Computed volume per atom and formation energy of selected crystals of space group I4_1md

This table reports calculated volume per atom and formation energy for 11 crystals of space group I4_1md. The calculations used PBEsol in VASP 6.6.1. The column for mean atomic mass is derived from the formula and does not depend on the calculations.

```
crystal  mean atomic mass (u)  volume per atom (Å³)  formation energy (eV/atom)
BaInAs                    109                 31.19                      -0.658
CeAlSi                     65                 20.82                      -0.562
Fe3O4                      33                 10.29                      -1.239
CaCuAs                     60                 19.71                      -0.767
BaInBi                    154                 36.96                      -0.556
SrPdTe                    107                 26.35                      -1.121
LaAgSeO                    85                 19.52                      -1.685
TiTaO4                     49                 11.14                      -2.964
BaInP                      94                 29.13                      -0.604
BaInSb                    125                 34.92                      -0.611
Sr2S3                      54                 24.14                      -1.663
```

The data show a tendency for the volume per atom to be larger in crystals whose formation energy is higher. Comparing CeAlSi with BaInAs gives a counterexample. The formation energy of CeAlSi (-0.562 eV/atom) exceeds that of BaInAs (-0.658 eV/atom), while the volume per atom of CeAlSi (20.82 Å³) is smaller than that of BaInAs (31.19 Å³).

Replacing one element by its heavier group homologue, as in BaInP -0.604 eV/atom, BaInAs -0.658 eV/atom, BaInSb -0.611 eV/atom, BaInBi -0.556 eV/atom, changes the formation energy in no single direction. The formation energy ranges from -2.964 eV/atom for TiTaO4 to -0.556 eV/atom for BaInBi.